### Crystals that contain oxygen: band gaps

Using VASP and the revTPSS method, we computed the band gaps for 15 crystals that contain oxygen, and the table gathers them in one place. Before these calculations, each structure was relaxed with another method, r2SCAN. The mean atomic mass in the table is not a result of the calculations. It follows directly from the chemical formula.

```
crystal             mean atomic mass (u)  band gap (eV)
SrCaZrHfO6 (F-43m)                    49           3.61
NaNO3 (R3m)                           17           2.88
MgZnSn4O10 (Amm2)                     45           1.54
Al2AgAuO4 (C2/m)                      53           0.99
BaCa3Pd2O6 (C2)                       47           0.63
Ag3PO4 (R3c)                          52           0.58
Sr2PdO3 (Immm)                        55           0.37
VFeO4 (Cmcm)                          28           0.16
Hf3WO8 (P2/m)                         71           0.00
Nb2BiSbO10 (Pm)                       48           0.00
ReMoO6 (P4/mmm)                       47           0.00
Mg2ZnHgO4 (P4/mmm)                    47           0.00
HfNbPb2O6 (Fm-3m)                     78           0.00
VO2 (Fd-3m)                           28           0.00
K2ZrWO6 (P4/mmm)                      45           0.00
```

The mean atomic mass does not appear to follow the band gap in any clear way for this set of crystals.